The following table gathers calculated values of the substitution energy and change in volume per atom for 16 tantalum-doped crystals. All of them come from PET-MAD-S 1.6 calculations carried out in UPET.

| crystal | crystal structure | defect | substitution energy (eV) | change in volume (%) |
|---|---|---|---|---|
| ReO3 | ReO3 type | Ta-doped, cell of 32 atoms | -3.79 | 1.44 |
| WGeO5 | Pmma | Ta-doped, cell of 28 atoms | -1.99 | 0.93 |
| TiN | rock salt | Ta-doped, cell of 32 atoms | 1.72 | 0.72 |
| MoP | WC type | Ta-doped, cell of 36 atoms | -0.39 | 0.49 |
| Ti6Ga2C | P4/mmm | Ta-doped, cell of 36 atoms | 0.31 | 0.23 |
| K2NbBiO6 | Fm-3m | Ta-doped, cell of 40 atoms | -0.78 | -0.08 |
| NbN | WC type | Ta-doped, cell of 36 atoms | -0.03 | -0.10 |
| NbC | rock salt | Ta-doped, cell of 32 atoms | -0.21 | -0.18 |
| Hf4Co7Ge6 | Im-3m | Ta-doped, cell of 34 atoms | 1.27 | -0.70 |
| ScHf5 | P-62m | Ta-doped, cell of 36 atoms | 0.61 | -0.80 |
| Hf4TiC2N3 | R3m | Ta-doped, cell of 30 atoms | 0.63 | -0.92 |
| Hf2S | P6_3/mmc | Ta-doped, cell of 24 atoms | 0.90 | -1.13 |
| ZrHfN | Pmn2_1 | Ta-doped, cell of 24 atoms | 0.58 | -1.34 |
| ScAl | CsCl type | Ta-doped, cell of 32 atoms | 1.26 | -1.36 |
| BaSi2 | CdI2 type | Ta-doped, cell of 27 atoms | 2.89 | -1.46 |
| La2Bi | I4/mmm | Ta-doped, cell of 30 atoms | 4.50 | -3.06 |

The substitution energy spans a range from -3.79 eV for Ta-doped ReO3 to 4.50 eV for Ta-doped La2Bi. As a rule, crystals with a higher substitution energy tend to have a smaller change in volume per atom, though the tendency is not strict. One exception is Ta-doped TiN: its substitution energy of 1.72 eV is higher than that of Ta-doped ZrHfN (0.58 eV), but its change in volume per atom, 0.72 %, is larger than the -1.34 % of Ta-doped ZrHfN. The defects are neutral, and their energies refer to atoms exchanged with the pure elements.